Quantum ESPRESSO 7.5 calculations with PBE gave the band gap, mean nearest-neighbour distance and electron affinity of the 12 films that contain oxygen tabulated below.

```
crystal          crystal structure    film  band gap (eV)  mean nearest-neighbour distance (Å)  electron affinity (eV)
YAlO3(11-20)                  R-3c   5.3 Å           3.92                                 1.93                    2.30
Mg2ZnO3(001)                  Immm   4.5 Å           0.41                                 2.10                    3.52
ZrHfO4(100)                   P2_1  15.3 Å           3.51                                 2.06                    3.72
AlIn2Cu3O6(100)               C2/m  14.3 Å           0.16                                 1.89                    5.50
LaCuSO(100)                 P4/nmm   6.0 Å           0.89                                 2.27                    2.75
LiAlO2(11-20)                 R-3m   7.1 Å           3.25                                 1.88                    2.42
ScZnInO4(11-20)                R3m   3.4 Å           2.30                                 1.98                    3.67
SrBiBrO2(100)                 Cmcm   5.9 Å           2.36                                 2.42                    3.83
AlGaO3(100)                   C2/m  15.7 Å           2.67                                 1.85                    4.22
MgO(110)                 rock salt  10.5 Å           2.05                                 2.07                    2.60
Li6TeO6(10-11)                 R-3  15.0 Å           2.69                                 1.93                    2.24
ZnGeO3(11-20)                  R3c   5.1 Å           1.43                                 1.87                    5.33
```

SrBiBrO2(100) has the largest mean nearest-neighbour distance in the table (2.42 Å), AlGaO3(100) the smallest mean nearest-neighbour distance (1.85 Å). Across these crystals, mean nearest-neighbour distance and band gap vary without a clear connection. The mean nearest-neighbour distance of LiAlO2(11-20) (1.88 Å) nearly matches that of ZnGeO3(11-20) (1.87 Å), while the band gap differs clearly, 3.25 eV against 1.43 eV.